Table of c-axis product of resistivity and mean free path and c-axis Drude plasma energy for crystals that contain nitrogen

This table gives the c-axis product of resistivity and mean free path and c-axis Drude plasma energy of 9 crystals that contain nitrogen. The values come from PBE calculations run in Quantum ESPRESSO. Unlike the other columns, the mean atomic mass is fixed by the formula.

```
crystal  structure  mean atomic mass (u)  c-axis product of resistivity and mean free path (×10⁻¹⁶ Ω m²)  c-axis Drude plasma energy (eV)
ZrN      rock salt                  52.6                                                           6.820                             8.65
HfNbCN      P4/mmm                  74.4                                                           7.301                             7.17
Hf2CN         R-3m                  95.7                                                          10.975                             6.57
WMoN2         P3m1                  77.0                                                           7.302                             5.94
ZrTiN2       P-6m2                  41.8                                                           8.114                             5.77
ZrNbCN        P3m1                  52.5                                                          15.173                             4.36
AlMoN2        P3m1                  37.7                                                           9.053                             3.56
HfMoN2       P-6m2                  75.6                                                          11.872                             3.45
NbVN2         P3m1                  43.0                                                          15.841                             3.20
```

Crystals with a higher c-axis Drude plasma energy mostly have a smaller c-axis product of resistivity and mean free path. This is a tendency, and exceptions occur. Hf2CN and ZrTiN2 form an exception. The c-axis Drude plasma energy of Hf2CN is 6.57 eV, against 5.77 eV for ZrTiN2. The c-axis product of resistivity and mean free path of Hf2CN is 10.975 ×10⁻¹⁶ Ω m², which is larger than the 8.114 ×10⁻¹⁶ Ω m² of ZrTiN2. For the 3 crystals that contain molybdenum, the c-axis Drude plasma energy averages 4.32 eV. For all others it averages 5.95 eV. The largest value of the c-axis Drude plasma energy is 8.65 eV, for ZrN. The smallest is 3.20 eV, for NbVN2.